# Zirconium-doped crystals that contain titanium: density of states near the Fermi level and substitution energy

For 10 zirconium-doped crystals that contain titanium the table gives density of states near the Fermi level and substitution energy. The numbers were calculated with r2SCAN, run in the unnamed code.

```json
[
  {"crystal": "HfTi3N4", "crystal structure": "Cmmm", "defect": "Zr-doped, cell of 32 atoms", "DOS within 0.4 eV of the Fermi level (states/eV per atom)": 0.404, "substitution energy (eV)": 0.200},
  {"crystal": "Ti4Al3Ga", "crystal structure": "Pmmm", "defect": "Zr-doped, cell of 32 atoms", "DOS within 0.4 eV of the Fermi level (states/eV per atom)": 0.747, "substitution energy (eV)": 0.084},
  {"crystal": "TiAg", "crystal structure": "P4/nmm", "defect": "Zr-doped, cell of 32 atoms", "DOS within 0.4 eV of the Fermi level (states/eV per atom)": 0.520, "substitution energy (eV)": 0.147},
  {"crystal": "TiW7", "crystal structure": "P2/m", "defect": "Zr-doped, cell of 32 atoms", "DOS within 0.4 eV of the Fermi level (states/eV per atom)": 0.463, "substitution energy (eV)": 0.880},
  {"crystal": "TiSi", "crystal structure": "Cmmm", "defect": "Zr-doped, cell of 32 atoms", "DOS within 0.4 eV of the Fermi level (states/eV per atom)": 0.549, "substitution energy (eV)": 0.177},
  {"crystal": "Ti2InN", "crystal structure": "P6_3/mmc", "defect": "Zr-doped, cell of 32 atoms", "DOS within 0.4 eV of the Fermi level (states/eV per atom)": 0.507, "substitution energy (eV)": 0.257},
  {"crystal": "HfTi3Si3Ge", "crystal structure": "Pm", "defect": "Zr-doped, cell of 32 atoms", "DOS within 0.4 eV of the Fermi level (states/eV per atom)": 0.354, "substitution energy (eV)": -0.294},
  {"crystal": "Ti3WC4", "crystal structure": "R-3m", "defect": "Zr-doped, cell of 32 atoms", "DOS within 0.4 eV of the Fermi level (states/eV per atom)": 0.257, "substitution energy (eV)": 0.569},
  {"crystal": "Hf4TiN5", "crystal structure": "I4/mmm", "defect": "Zr-doped, cell of 50 atoms", "DOS within 0.4 eV of the Fermi level (states/eV per atom)": 0.332, "substitution energy (eV)": -0.050},
  {"crystal": "Ti", "crystal structure": "hcp", "defect": "Zr-doped, cell of 36 atoms", "DOS within 0.4 eV of the Fermi level (states/eV per atom)": 1.076, "substitution energy (eV)": 0.240}
]
```

The highest density of states near the Fermi level belongs to Zr-doped Ti, at 1.076 states/eV per atom, and the lowest density of states near the Fermi level to Zr-doped Ti3WC4, at 0.257 states/eV per atom. In this table, substitution energy and density of states near the Fermi level show no clear relation. Averaged over the 3 crystals that contain hafnium, the density of states near the Fermi level is 0.363 states/eV per atom, against 0.588 states/eV per atom for the rest. These are neutral defects. The energies assume that atoms are exchanged with the pure elements.